Calculations with PBE in CP2K gave the effective electron masses of the 12 crystals that contain oxygen shown below. All structures had been relaxed with PBEsol before these calculations. The mean atomic mass follows directly from each formula and is not a calculated quantity.

```
crystal             electron mass (mₑ)  mean atomic mass (u)
Ba2HfPbO6 (P4/mmm)                0.20                    76
BaAl2SnO6 (R32)                   0.20                    41
HfSnPb2O6 (P4/mmm)                0.27                    81
Mg2HfTiO6 (P4/mmm)                0.27                    37
In2SiGeO7 (Cm)                    0.30                    40
In2Si2O7 (C2/m)                   0.36                    36
Sr2ZnTeO6 (C2/m)                  0.38                    46
NaSbO3 (R-3)                      0.39                    39
ScInO3 (C2/m)                     0.42                    42
ZrSi4GeO12 (C222)                 0.71                    26
Si4GeSnO12 (C2)                   0.78                    28
SiO2 (P6_422)                     0.78                    20
```

Averaged over the 5 crystals that contain silicon, the effective electron mass is 0.59 mₑ. The remaining crystals average 0.30 mₑ. The mean atomic mass and the effective electron mass broadly move in opposite directions across the table. The trend does not hold for ScInO3 against Mg2HfTiO6. Although ScInO3 has a higher mean atomic mass, 42 u compared with 37 u, its effective electron mass of 0.42 mₑ is larger than the 0.27 mₑ of Mg2HfTiO6.